Lattice parameters a of crystals of space group Pm-3n that contain sulfur

Calculations with PBE in VASP gave the lattice parameters a of the 6 crystals of space group Pm-3n that contain sulfur listed here. The mean atomic mass came from the formula alone and needed no calculation.

| crystal | mean atomic mass (u) | a (Å) |
|---|---|---|
| BeS3 | 26.3 | 4.8847 |
| VS3 | 36.8 | 4.8628 |
| Ge3S | 62.5 | 5.3875 |
| CsBe3S3 | 36.6 | 6.2291 |
| MgS | 28.2 | 6.9777 |
| LiS3 | 25.8 | 5.0107 |

Of the crystals listed, MgS had the largest lattice parameter a, 6.9777 Å, and VS3 had the smallest lattice parameter a, 4.8628 Å. The lattice parameter a and the mean atomic mass showed no evident connection among these crystals.